# Table of lattice parameter a, formation energy and density for crystals of space group I-43d

The table lists lattice parameter a, formation energy and density for 6 crystals of space group I-43d, calculated with r2SCAN in VASP.

```
crystal	a (Å)	formation energy (eV/atom)	density (g/cm³)
Ba4As3	9.98	-1.3119	5.2
Zr3P4	7.89	-1.2280	5.4
La3Pt3Bi4	10.23	-1.0332	11.4
Hf3P4	7.81	-1.1061	9.2
Ba4Bi3	10.67	-1.1598	6.4
Ba4Sb3	10.52	-1.2698	5.2
```

- The highest formation energy belongs to La3Pt3Bi4 (-1.0332 eV/atom), the lowest formation energy to Ba4As3 (-1.3119 eV/atom).
- Formation energy tends to be higher where density is higher.
- Formation energy increases steadily down the group (Ba4As3 -1.3119 eV/atom, Ba4Sb3 -1.2698 eV/atom, Ba4Bi3 -1.1598 eV/atom).